### Data memo: volume per atom and density of crystals that contain indium

Calculations with MACE-MPA-0 in MACE 0.3.16 gave the volume per atom and density shown below for 11 crystals that contain indium. The mean atomic mass is not a calculated result. It follows from the chemical formula.

```json
[
  {"crystal": "AlIn3Sb4 (R3m)", "volume per atom (Å³)": 34.484, "mean atomic mass (u)": 107.3, "density (g/cm³)": 5.17},
  {"crystal": "AlGaIn2Sb4 (P-4m2)", "volume per atom (Å³)": 32.830, "mean atomic mass (u)": 101.7, "density (g/cm³)": 5.14},
  {"crystal": "Ga2In2Sb3P (Cm)", "volume per atom (Å³)": 30.409, "mean atomic mass (u)": 95.7, "density (g/cm³)": 5.22},
  {"crystal": "InBSbP (Pmm2)", "volume per atom (Å³)": 21.331, "mean atomic mass (u)": 69.6, "density (g/cm³)": 5.42},
  {"crystal": "Hf2InTlO6 (Amm2)", "volume per atom (Å³)": 20.611, "mean atomic mass (u)": 77.2, "density (g/cm³)": 6.22},
  {"crystal": "InPd (P3m1)", "volume per atom (Å³)": 20.013, "mean atomic mass (u)": 110.6, "density (g/cm³)": 9.18},
  {"crystal": "InAu6Sn (P-6m2)", "volume per atom (Å³)": 19.418, "mean atomic mass (u)": 176.9, "density (g/cm³)": 15.13},
  {"crystal": "GaInAgPt (F-43m)", "volume per atom (Å³)": 18.311, "mean atomic mass (u)": 121.9, "density (g/cm³)": 11.05},
  {"crystal": "InCuO (Cmme)", "volume per atom (Å³)": 17.671, "mean atomic mass (u)": 64.8, "density (g/cm³)": 6.09},
  {"crystal": "ScInBi2O6 (R3)", "volume per atom (Å³)": 14.608, "mean atomic mass (u)": 67.4, "density (g/cm³)": 7.66},
  {"crystal": "ZnIn2O4 (I4/mmm)", "volume per atom (Å³)": 12.546, "mean atomic mass (u)": 51.3, "density (g/cm³)": 6.79}
]
```

The volume per atom is largest for AlIn3Sb4, at 34.484 Å³, and smallest for ZnIn2O4, at 12.546 Å³. Most crystals with a higher density show a smaller volume per atom. InAu6Sn departs from the tendency relative to ZnIn2O4: a higher density (15.13 g/cm³ against 6.79 g/cm³) with a larger volume per atom (19.418 Å³ against 12.546 Å³). InAu6Sn has the larger volume per atom but is the denser of the two. The reason is the heavier atoms of InAu6Sn, with a mean atomic mass of 176.9 u against 51.3 u for ZnIn2O4. Density is mean atomic mass over volume per atom, so the higher mass outweighs the larger volume. InPd also runs against the tendency. Its density is higher than that of InCuO (9.18 g/cm³ against 6.09 g/cm³), yet its volume per atom is larger than that of InCuO (20.013 Å³ against 17.671 Å³). The higher density of InPd compared with InCuO, despite a larger volume per atom, follows from heavier atoms: 110.6 u against 64.8 u on average. Density is the ratio of mean atomic mass to volume per atom. Mean volume per atom: 29.764 Å³ for the 4 crystals that contain antimony, 17.597 Å³ for the rest.

Whether all listed crystals can be made is not established by these calculations. Some are known only on paper.